Calculations with PBE, run in the unnamed plane-wave code, provide the density and volume per atom of the 16 crystals that contain zirconium in the table below.

| crystal | structure | density (g/cm³) | volume per atom (Å³) |
|---|---|---|---|
| ZrAl3B3N | R3m | 3.53 | 12.9 |
| Zr3HfS8 | P2/m | 3.71 | 26.4 |
| ZrBiS3 | R-3c | 5.73 | 23.0 |
| La4ZrO | F-43m | 4.87 | 37.7 |
| ZrPd3Ge2 | P-6m2 | 8.59 | 17.9 |
| ZrNb2B4 | Immm | 6.94 | 11.0 |
| Mg5ZrN2 | P-6m2 | 2.91 | 17.1 |
| Mg3ZrN3 | Pm-3m | 3.85 | 12.7 |
| ZrTi3C4 | P4/mmm | 5.35 | 11.0 |
| Zr2Si3 | Pm-3m | 3.84 | 23.1 |
| ZrTa3 | Cu3Au type | 13.34 | 19.7 |
| ZrTiGe4 | Amm2 | 6.81 | 17.5 |
| ZrH6 | R-3c | 3.60 | 6.4 |
| Zr3Cd2 | P4/mmm | 5.07 | 32.6 |
| ZrC2 | Cmcm | 6.29 | 10.1 |
| ZrB2 | I4/mmm | 5.74 | 10.9 |

The density ranges from 2.91 g/cm³ for Mg5ZrN2 to 13.34 g/cm³ for ZrTa3. Knowing the density of a crystal in this table tells us little about its volume per atom.

The mean atomic mass divided by the volume per atom determines the density. Expressed in u and Å³, this ratio becomes g/cm³ after multiplication by 1.6605. The mean density is 3.43 g/cm³ among the 3 crystals that contain nitrogen, compared with 6.14 g/cm³ among the others.